This entry collects 11 films that contain oxygen. For each one I list the electron affinity, ionisation energy and band gap, calculated in SIESTA at the WC level. Geometries: relaxed earlier with PBE, then kept fixed for these calculations.

| crystal | crystal structure | film | electron affinity (eV) | ionisation energy (eV) | band gap (eV) |
|---|---|---|---|---|---|
| Na2TaNbO6(11-20) | R-3 | 11.1 Å | 3.6 | 6.20 | 2.6 |
| AlInCu2O4(010) | C2/m | 7.7 Å | 4.5 | 4.79 | 0.3 |
| Sr2TiSnO6(100) | I4/m | 5.7 Å | 2.2 | 5.20 | 3.0 |
| Bi4PClO4(010) | C2/m | 3.9 Å | 3.4 | 4.57 | 1.1 |
| AlGaO3(0001) | R-3 | 17.9 Å | 3.1 | 6.63 | 3.5 |
| TiO2(001) | Pnma | 9.1 Å | 3.9 | 6.25 | 2.4 |
| Sc2O3(10-11) | R-3c | 4.4 Å | 1.9 | 4.83 | 3.0 |
| SiGeO4(100) | Cmmm | 6.1 Å | 5.2 | 8.17 | 2.9 |
| LiNbO3(11-20) | R3c | 5.2 Å | 2.8 | 6.28 | 3.5 |
| AlInCdO4(11-20) | R3m | 5.0 Å | 4.8 | 5.60 | 0.8 |
| VPO4(100) | I-4 | 10.5 Å | 6.1 | 6.55 | 0.4 |

Crystals with a larger band gap mostly have a smaller electron affinity, though not in every case. I note SiGeO4(100) as an exception. Against Bi4PClO4(010), it has the larger band gap (2.9 eV against 1.1 eV), while its electron affinity is larger (5.2 eV against 3.4 eV). AlGaO3(0001) and Sr2TiSnO6(100) also go against the trend. AlGaO3(0001) has the larger band gap of the two (3.5 eV against 3.0 eV), but its electron affinity is larger than that of Sr2TiSnO6(100) (3.1 eV against 2.2 eV).